The table below collects the maximum shift of a host atom, defect formation energy and outward shift of the neighbours for 6 point defects in crystals that contain indium. Every value comes from a MACE-MPA-0 calculation carried out in MACE 0.3.16.

| crystal | crystal structure | defect | max. shift of a host atom (Å) | defect formation energy (eV) | mean outward shift of neighbours (Å) |
|---|---|---|---|---|---|
| Li2LuIn | Heusler | Lu vacancy, cell of 31 atoms | 0.3 | 0.28 | -0.310 |
| Al5InSb6 | Pm | Al vacancy (site 5 of 5), cell of 23 atoms | 0.3 | 1.52 | -0.234 |
| Sc2GaInO6 | R3 | In-on-Sc antisite (site 1 of 2), cell of 40 atoms | 0.1 | 4.89 | 0.053 |
| LuGaIn2O6 | R3 | In-on-Ga antisite, cell of 40 atoms | 0.1 | 0.73 | 0.119 |
| Sc4InN5 | R-3m | N vacancy (site 3 of 3), cell of 29 atoms | 0.1 | 3.63 | 0.139 |
| AlGaIn2N4 | Pm | Ga vacancy, cell of 31 atoms | 0.3 | 6.23 | 0.223 |

Among the crystals listed, the largest outward shift of the neighbours belongs to the Ga vacancy in AlGaIn2N4 (0.223 Å) and the smallest outward shift of the neighbours to the Lu vacancy in Li2LuIn (-0.310 Å). Across the table, crystals with a higher defect formation energy tend to have a larger outward shift of the neighbours as well, although the trend is not strict. An example that runs the other way is the Al vacancy in Al5InSb6, whose defect formation energy of 1.52 eV is higher than the 0.73 eV of the In-on-Ga antisite in LuGaIn2O6, while its outward shift of the neighbours, -0.234 Å, is smaller than the 0.119 Å found for the In-on-Ga antisite in LuGaIn2O6. Splitting the table into the 3 crystals that contain gallium and all others gives mean outward shifts of the neighbours of 0.132 Å and -0.135 Å, respectively. Only neutral defects are included, and their energies are stated for atoms exchanged with the pure elements.